## Overview of the calculated band gaps of crystals that contain lanthanum

The table reports band gaps for 16 crystals that contain lanthanum. These values were not measured but calculated, with HSE06 in VASP. The calculations were carried out on structures that had already been relaxed with LDA. It should be kept in mind that the mean atomic mass follows from the formula and is not a calculated result.

| crystal | structure | band gap (eV) | mean atomic mass (u) |
|---|---|---|---|
| LaN | rock salt | 0.52 | 76.46 |
| LaLuO3 | P3m1 | 5.77 | 72.38 |
| La2O3 | P-3m1 | 5.38 | 65.16 |
| KLaHf2O6 | Pmm2 | 5.15 | 63.10 |
| LaInO3 | P3m1 | 3.12 | 60.35 |
| La2GaInO6 | R-3 | 5.37 | 55.84 |
| LaAl2BiO6 | R32 | 3.88 | 49.78 |
| La2AlGaO6 | R-3 | 5.92 | 47.05 |
| LaScO3 | P3m1 | 5.25 | 46.37 |
| La2ScAlO6 | R-3 | 6.22 | 44.58 |
| LaAlO3 | cubic perovskite | 4.95 | 42.78 |
| LaAlO3 | P3m1 | 4.06 | 42.78 |
| LaYAl2O6 | R32 | 6.28 | 37.78 |
| LiLaTi2O6 | Pmm2 | 3.58 | 33.76 |
| LaScAl2O6 | R32 | 5.65 | 33.38 |
| Ca2LiLaTi4O12 | I4/mmm | 3.44 | 30.47 |

The largest band gap in the table is found for LaYAl2O6 (6.28 eV), and the smallest band gap for LaN (0.52 eV). Within this set, the mean atomic mass cannot be inferred from the band gap, as no clear trend connects the two.